The following data cover 10 crystals that contain selenium. Their maximum lasting d-shell moment and maximum instantaneous d-shell moment were calculated with PBEsol+DMFT, using w2dynamics. Each structure had first been relaxed with r2SCAN+D3(BJ). The DMFT results are for the paramagnetic state at 600 K. The mean atomic mass is not a calculated result but follows from the formula.

\begin{tabular}{lrrrr}
\hline
crystal & structure & max. lasting moment of a d shell (μB) & mean atomic mass (u) & max. instantaneous moment of a d shell (μB) \\
\hline
NiPt2Se6 & R-3 & 0.187 & 102.5 & 1.1 \\
RuSe4 & C2/m & 0.012 & 83.4 & 1.4 \\
MoSeS & R3m & 0.000 & 69.0 & 1.7 \\
MoSe2 & R3m & 0.048 & 84.6 & 1.8 \\
WMo3Se8 & Imm2 & 0.000 & 92.0 & 1.8 \\
V2Se & P4/nmm & 0.258 & 60.3 & 1.9 \\
NbVSe4 & R3m & 0.681 & 76.6 & 1.9 \\
V3SnSe8 & P-3m1 & 0.902 & 75.3 & 2.0 \\
ZrHfV2Se8 & C2/m & 1.108 & 83.6 & 2.0 \\
VPt2Te3Se3 & P3m1 & 2.103 & 117.9 & 2.6 \\
\hline
\end{tabular}

Crystals with a larger maximum lasting d-shell moment tend to have a larger maximum instantaneous d-shell moment as well. Compare NiPt2Se6 with WMo3Se8: the maximum lasting d-shell moment is 0.187 μB for NiPt2Se6 and 0.000 μB for WMo3Se8, so larger for NiPt2Se6, whereas the maximum instantaneous d-shell moment of NiPt2Se6, 1.1 μB, is smaller than that of WMo3Se8, 1.8 μB.